# Calculated values of ionisation energy and band gap for films that contain cadmium

Calculations with HSE06+D3(BJ) in VASP 6.6.1 were made for 8 films that contain cadmium, and the ionisation energy and band gap obtained from them are listed below. The crystal structures had been relaxed beforehand with PBEsol.

```json
[
  {"crystal": "Cd2HgSeS2(11-20)", "crystal structure": "P3m1", "film": "4.2 Å", "ionisation energy (eV)": 6.267, "band gap (eV)": 2.63},
  {"crystal": "KCdSb(100)", "crystal structure": "P4/nmm", "film": "11.9 Å", "ionisation energy (eV)": 3.657, "band gap (eV)": 0.79},
  {"crystal": "CdHg2Te3(010)", "crystal structure": "Imm2", "film": "13.8 Å", "ionisation energy (eV)": 5.453, "band gap (eV)": 1.26},
  {"crystal": "CdGeAs2(110)", "crystal structure": "I-42d", "film": "6.3 Å", "ionisation energy (eV)": 5.477, "band gap (eV)": 0.86},
  {"crystal": "HgCdTe2(11-20)", "crystal structure": "P3m1", "film": "9.2 Å", "ionisation energy (eV)": 5.663, "band gap (eV)": 1.89},
  {"crystal": "ZnCd4Se2S3(100)", "crystal structure": "Imm2", "film": "6.2 Å", "ionisation energy (eV)": 6.432, "band gap (eV)": 2.75},
  {"crystal": "CdZnS2(11-20)", "crystal structure": "P3m1", "film": "3.9 Å", "ionisation energy (eV)": 6.909, "band gap (eV)": 3.79},
  {"crystal": "CdHgTeSe(11-20)", "crystal structure": "R3m", "film": "8.9 Å", "ionisation energy (eV)": 5.747, "band gap (eV)": 1.56}
]
```

Crystals with a higher ionisation energy tended to have a larger band gap as well. An exception was found in CdGeAs2(110) and CdHg2Te3(010). Although the ionisation energy was higher for CdGeAs2(110) (5.477 eV) than for CdHg2Te3(010) (5.453 eV), the band gap of CdGeAs2(110) was smaller: 0.86 eV against 1.26 eV. The values of the ionisation energy spanned the range between KCdSb(100), with 3.657 eV, and CdZnS2(11-20), with 6.909 eV.